**Mean nearest-neighbour distance and band gap in a set of films that contain hafnium**

The table below lists mean nearest-neighbour distance and band gap for 7 films that contain hafnium, calculated with revPBE in SIESTA 5.4.2.

| crystal | crystal structure | film | mean nearest-neighbour distance (Å) | band gap (eV) |
|---|---|---|---|---|
| HfO2(100) | P4_2/nmc | 5.4 Å | 2.068 | 2.8 |
| HfGeO4(10-10) | P6_3mc | 5.2 Å | 1.809 | 1.2 |
| ZrHfIr6(111) | – | 9 Å, Zr at the surface | 2.741 | 0.0 |
| HfIr3(111) | – | 9 Å, Hf at the surface | 2.744 | 0.0 |
| HfNi2Si2(100) | I4/mmm | 7.5 Å | 2.376 | 0.0 |
| HfVIr6(111) | – | 9 Å, V at the surface | 2.634 | 0.0 |
| HfTaIr6(111) | – | 9 Å, Ta at the surface | 2.690 | 0.0 |

Crystals with a larger band gap tend to have a smaller mean nearest-neighbour distance, though not in every case. Compare HfO2(100) and HfGeO4(10-10): band gap 2.8 eV and 1.2 eV, mean nearest-neighbour distance 2.068 Å and 1.809 Å. Here the crystal with the larger band gap has the larger mean nearest-neighbour distance, against the trend. The mean nearest-neighbour distance is largest for HfIr3(111), with 2.744 Å, and smallest for HfGeO4(10-10), with 1.809 Å.